We calculate the transverse speed of sound, band gap and lattice parameter a of 8 crystals with the rock-salt structure that contain oxygen with PBEsol, using VASP, and collect the results in the table below.

| crystal | transverse speed of sound (km/s) | band gap (eV) | a (Å) |
|---|---|---|---|
| PbO | 1.92 | 0.00 | 5.152 |
| CeO | 3.17 | 0.00 | 4.914 |
| EuO | 2.81 | 0.00 | 4.962 |
| YO | 3.73 | 0.00 | 4.758 |
| BaO | 2.47 | 1.86 | 5.533 |
| SrO | 3.43 | 3.15 | 5.134 |
| CaO | 4.84 | 3.53 | 4.776 |
| MgO | 5.96 | 4.65 | 4.210 |

Each step down the group in MgO 4.65 eV, CaO 3.53 eV, SrO 3.15 eV, BaO 1.86 eV brings a drop in the band gap. In most cases, a larger band gap goes together with a higher transverse speed of sound. One departure is seen for BaO, whose band gap of 1.86 eV is larger than the 0.00 eV of YO, while its transverse speed of sound of 2.47 km/s is lower than the 3.73 km/s of YO.